# Calculated ionisation energy, minimum direct gap and electron affinity for films with (11-20) faces

Calculations with LDA in CP2K gave the ionisation energy, minimum direct gap and electron affinity for 11 films with (11-20) faces, which are tabulated below. The crystal structures had been relaxed with PBE before these calculations.

| crystal | crystal structure | film | ionisation energy (eV) | minimum direct gap (eV) | electron affinity (eV) |
|---|---|---|---|---|---|
| CdSiAs2(11-20) | R3m | 4.2 Å | 5.465 | 1.1 | 4.458 |
| SiGe(11-20) | P3m1 | 4.0 Å, H-capped | 4.904 | 2.1 | 2.822 |
| ScAlN2(11-20) | P3m1 | 10.0 Å | 4.539 | 2.3 | 2.309 |
| Al2AsP(11-20) | P3m1 | 9.9 Å | 5.677 | 1.8 | 4.033 |
| MgZnO2(11-20) | P3m1 | 8.2 Å | 6.064 | 1.9 | 4.138 |
| Al2Ga2SbAs3(11-20) | R3m | 4.1 Å | 5.399 | 1.7 | 3.756 |
| ScGaN2(11-20) | P3m1 | 6.8 Å | 4.750 | 2.0 | 2.839 |
| Cd4HgS5(11-20) | R3m | 8.4 Å | 6.040 | 1.3 | 4.753 |
| ScInCdO4(11-20) | R3m | 5.2 Å | 5.733 | 1.2 | 4.559 |
| ZnHg4S5(11-20) | R3m | 8.3 Å | 5.836 | 0.9 | 4.952 |
| AlInO3(11-20) | R3c | 7.8 Å | 6.912 | 1.6 | 5.351 |

Among these crystals, the ionisation energy was highest for AlInO3(11-20), with 6.912 eV, and lowest for ScAlN2(11-20), with 4.539 eV. In general, a larger electron affinity went together with a higher ionisation energy, although not in every case. One deviation concerned ScInCdO4(11-20) and MgZnO2(11-20). Although ScInCdO4(11-20) had the larger electron affinity, with 4.559 eV against 4.138 eV, its ionisation energy (5.733 eV) was lower than that of MgZnO2(11-20) (6.064 eV). A mean ionisation energy of 6.236 eV was found for the 3 crystals that contain oxygen, and one of 5.326 eV for the rest.